The table below lists the density of states near the Fermi level and work function of 7 films that contain silicon, as calculated with PBE in CP2K 2026.2.

```
crystal        crystal structure                     film  DOS within 0.2 eV of the Fermi level (states/eV per atom)  work function (eV)
ZrSi2(001)                     –   9 Å, Zr at the surface                                                       0.38                 4.5
AlIr3Si2(100)                  –   8 Å, Al at the surface                                                       0.61                 4.6
W3Si5Ge(010)                Fmm2                   20.7 Å                                                       0.38                 4.5
PdPtSiGe(100)             Pmn2_1                    3.6 Å                                                       0.57                 4.6
CoSi2(111)              fluorite                   15.5 Å                                                       0.48                 5.1
NiSi2(111)                     –  12 Å, Si at the surface                                                       0.32                 4.5
TaSi2(0001)                    –  11 Å, Ta at the surface                                                       0.73                 4.4
```

No consistent connection between the work function and the density of states near the Fermi level can be discerned in these data. Among these crystals, TaSi2(0001) has the highest density of states near the Fermi level and NiSi2(111) the lowest.